Sheets that contain tellurium compared by electron affinity and minimum direct gap

Each row gives one of 7 sheets that contain tellurium. The columns hold the electron affinity and minimum direct gap, as calculated with r2SCAN+D3(BJ) in GPAW 26.7.0. The geometries used here come from an earlier relaxation with PBE+D3(BJ).

```
crystal                       form  electron affinity (eV)  minimum direct gap (eV)
Bi2TeSe2              single layer                   4.623                     1.74
Bi2Te2Se                  3 layers                   4.573                     0.54
BiSbTeSe2  turned 180°, Se over Se                   4.563                     1.12
Bi2Te3                    2 layers                   4.335                     0.77
Bi3SbTe6              single layer                   4.183                     1.33
InTe          parallel, Te over Te                   3.913                     1.66
InCuTe2               single layer                   3.663                     1.15
```

In this set, the minimum direct gap does not follow the electron affinity in any clear way. Of all entries, Bi2TeSe2 shows the largest electron affinity (4.623 eV). The smallest electron affinity belongs to InCuTe2 (3.663 eV). The electron affinity hardly separates Bi2Te2Se (4.573 eV) from BiSbTeSe2 (4.563 eV). The minimum direct gap does, with 0.54 eV against 1.12 eV.